**Point defects in crystals that contain nitrogen: change in volume per atom, distance to the site's neighbours and density of states near the Fermi level**

We start from a table of 18 point defects in crystals that contain nitrogen. For each one it gives the change in volume per atom, distance to the site's neighbours and density of states near the Fermi level, as calculated with PBE in GPAW 26.7.0.

| crystal | crystal structure | defect | change in volume (%) | mean distance to neighbours (Å) | DOS within 0.4 eV of the Fermi level (states/eV per atom) |
|---|---|---|---|---|---|
| WMoN2 | P3m1 | 16.7% V | -0.572 | 1.89 | 0.716 |
| Ti2NbCN2 | P-3m1 | 25% Ta | 0.109 | 2.17 | 0.377 |
| Zr2N | rutile | 25% Nb | -4.275 | 2.18 | 0.485 |
| HfMoN2 | P-6m2 | 25% C | 0.749 | 2.22 | 0.499 |
| Ti2CN | R-3m | 12.5% Zr | 3.655 | 2.22 | 0.323 |
| ZrHfCN | P3m1 | 25% W | -2.814 | 2.23 | 0.265 |
| Zr3CN2 | P-3m1 | 8.33% Ta | -1.081 | 2.24 | 0.306 |
| Zr2HfTiN4 | Cmmm | 25% C | 1.664 | 2.25 | 0.323 |
| TaWN2 | Pmm2 | 25% Hf, +1% biaxial strain in the (010) plane | 1.124 | 2.26 | 0.270 |
| ZrHfN2 | P-6m2 | 25% C | 2.032 | 2.29 | 0.263 |
| ZrTaCN | R3m | 14.3% Nb, +4.5% biaxial strain in the (0001) plane | 0.053 | 2.32 | 0.343 |
| Hf2TiNbN4 | Pmn2_1 | 25% Na | -0.133 | 2.32 | 0.277 |
| TaMoN2 | P-3m1 | 12.5% P | 6.692 | 2.36 | 0.429 |
| WN | WC type | 25% Sb | 10.896 | 2.38 | 0.372 |
| HfTi3N4 | Pmmm | 25% P | 15.891 | 2.41 | 0.491 |
| Ca2N | R-3m | 25% C | 4.718 | 2.49 | 0.417 |
| ZrN | NiAs type | 25% P | 12.253 | 2.63 | 0.248 |
| Zr2AlN | P6_3/mmc | 25% Ge | -0.842 | 3.06 | 0.395 |

Comparing the distance to the site's neighbours and the density of states near the Fermi level column, we find no clear trend between them. Looking down the density of states near the Fermi level column, the largest value belongs to WMoN2 with 16.7% V (0.716 states/eV per atom) and the smallest to ZrN with 25% P (0.248 states/eV per atom).